For 6 crystals with the rock-salt structure we calculated the lattice parameter a, minimum direct gap and effective electron mass with WC in ABINIT 10.8.3, and the results are in the table below.

```
crystal,a (Å),minimum direct gap (eV),electron mass (mₑ)
LiCl,5.08,6.29,0.459
NaBr,5.96,4.04,0.312
InCl,6.26,1.03,0.252
TlCl,6.33,2.11,0.325
KBr,6.58,4.36,0.376
RbBr,6.88,4.26,0.373
```

RbBr comes out with the largest lattice parameter a, at 6.88 Å, while LiCl has the smallest lattice parameter a, at 5.08 Å. We see no clear connection between the minimum direct gap and the lattice parameter a here. The 3 crystals that contain chlorine have a mean lattice parameter a of 5.89 Å, the others one of 6.47 Å. Replacing one element by the next one down its group raises the lattice parameter a each time (NaBr 5.96 Å, KBr 6.58 Å, RbBr 6.88 Å).